This section reports calculated density and volume per atom for 18 crystals that contain copper. All values were obtained with optB88-vdW as implemented in CP2K. Whether all of these crystals can actually be prepared is not determined by the calculations, and several of them exist only on paper.

| crystal | density (g/cm³) | volume per atom (Å³) |
|---|---|---|
| ScCuAsCl (R3m) | 3.94 | 23.07 |
| NiCu5 (C2/m) | 8.73 | 11.93 |
| Cu2ZnSnS4 (I-42m) | 4.39 | 20.76 |
| Cu3P (ReO3 type) | 4.24 | 21.69 |
| CuSbS2 (R3m) | 4.50 | 23.02 |
| CuRhO2 (R-3m) | 6.78 | 12.14 |
| GaCuTe2 (I-42d) | 5.58 | 28.92 |
| CuSbTe2 (R3m) | 5.50 | 33.24 |
| AlCu2BS4 (I-4) | 3.66 | 16.61 |
| CuRu (WC type) | 10.22 | 13.37 |
| GaCuSe2 (I-42d) | 5.25 | 23.02 |
| Al2CuIr (P6_3mc) | 8.55 | 15.04 |
| CuO (P4/nmm) | 5.48 | 12.06 |
| CaCu2O3 (Pmmn) | 4.71 | 12.65 |
| CuBS2 (Amm2) | 3.55 | 16.17 |
| InCuPdBi (P3m1) | 9.39 | 21.83 |
| ZnCu2PbS4 (I-42m) | 5.04 | 21.73 |
| Ti2AlCu (Cmmm) | 5.06 | 15.28 |

In this table, the density shows no clear dependence on the volume per atom. Density equals the mean atomic mass divided by the volume per atom. When these quantities are given in u and Å³, the quotient is multiplied by 1.6605 to obtain g/cm³.

NiCu5 and CuO differ little in volume per atom, with 11.93 Å³ and 12.06 Å³ respectively, but considerably in density, with 8.73 g/cm³ and 5.48 g/cm³. Of the crystals in the table, CuSbTe2 has the largest volume per atom at 33.24 Å³, and NiCu5 the smallest at 11.93 Å³.